## Lattice parameter c and Fermi velocity of crystals of space group P6/mmm

For 8 crystals of space group P6/mmm the lattice parameter c and Fermi velocity were computed with PBE, using the unnamed plane-wave code, and the results are listed below.

```
crystal  c (Å)  mean Fermi velocity (×10⁵ m/s)
Cd2Bi     3.72                             9.1
WSi2      2.59                             8.0
TiGe2     2.67                             5.4
LaHg2     3.62                             5.1
MnB2      2.93                             4.8
CoSi2     2.49                             3.6
Zr        3.15                             3.2
HoB2      3.86                             2.6
```

The highest Fermi velocity in the table belongs to Cd2Bi (9.1 ×10⁵ m/s), and the lowest to HoB2 (2.6 ×10⁵ m/s). The Fermi velocity does not say much about the lattice parameter c here. The two do not follow any clear pattern.